A table of densities of states near the Fermi level for crystals of four elements

For this exercise we take 12 crystals of four elements and tabulate their densities of states near the Fermi level, values that were calculated with rSCAN using VASP. We start from structures that had already been relaxed with PBEsol. The mean atomic mass is simply obtained from the formula of each crystal, not from the calculations.

```
crystal,DOS within 0.2 eV of the Fermi level (states/eV per atom),mean atomic mass (u)
ScV2AgO6 (P4/mmm),0.31,35.07
AlGaAsN (P3m1),0.09,46.41
Ba2TiNbO6 (P4/mmm),0.20,51.14
AlB2Sb2P (I-4m2),0.17,53.85
Ba2TiTaO6 (P4/mmm),0.23,59.95
YTaCu2Si4 (P4mm),0.27,63.66
Ba2CuHgO4 (P4/mmm),0.09,75.35
Sc2AlAuGe2 (Pmm2),0.42,76.52
HfNiRuSi2 (I-4m2),0.42,78.88
Pb2BiAsO6 (P4/mmm),0.15,79.43
K2WI3Br3 (R3m),1.04,98.05
GaInBiSb (R3m),0.06,128.82
```

Of all the crystals in the table, K2WI3Br3 has the highest density of states near the Fermi level, 1.04 states/eV per atom, and GaInBiSb the lowest, 0.06 states/eV per atom. No clear connection between the mean atomic mass and the density of states near the Fermi level can be read from these values.